Data for crystals of space group Pmma that contain tungsten: calculated density, formation energy and volume per atom

This table collects calculated density, formation energy and volume per atom for 11 crystals of space group Pmma that contain tungsten. The method throughout is r2SCAN, and the program is the unnamed code. The mean atomic mass is given from the formula of each crystal. No calculation of the structure enters it.

\begin{tabular}{lrrrr}
\hline
crystal & mean atomic mass (u) & density (g/cm³) & formation energy (eV/atom) & volume per atom (Å³) \\
\hline
CuW & 123.69 & 14.92 & 0.378 & 13.8 \\
CoW & 121.39 & 15.73 & 0.206 & 12.8 \\
ZrTiTa2W2 & 144.78 & 13.39 & 0.162 & 18.0 \\
RuW & 142.45 & 16.07 & 0.103 & 14.7 \\
NiW & 121.27 & 15.45 & 0.081 & 13.0 \\
IrW & 188.03 & 20.99 & -0.298 & 14.9 \\
VWB4 & 46.34 & 9.29 & -0.405 & 8.3 \\
WTeO6 & 50.93 & 6.29 & -1.533 & 13.5 \\
ReWO6 & 58.26 & 7.22 & -2.019 & 13.4 \\
WMoO6 & 46.97 & 5.72 & -2.110 & 13.6 \\
TiWO4 & 49.28 & 7.20 & -2.576 & 11.4 \\
\hline
\end{tabular}

As a rule, crystals with a higher mean atomic mass also have a larger volume per atom, though the tendency is not strict. Compare CoW with WMoO6: the mean atomic mass of CoW is higher (121.39 u against 46.97 u), while its volume per atom is smaller (12.8 Å³ against 13.6 Å³). This runs against the tendency. A similar mean atomic mass does not guarantee a similar volume per atom. For VWB4 and WMoO6 the mean atomic mass is 46.34 u and 46.97 u, while the volume per atom is 8.3 Å³ and 13.6 Å³. Of the crystals listed, ZrTiTa2W2 has the largest volume per atom, at 18.0 Å³, and VWB4 has the smallest volume per atom, at 8.3 Å³.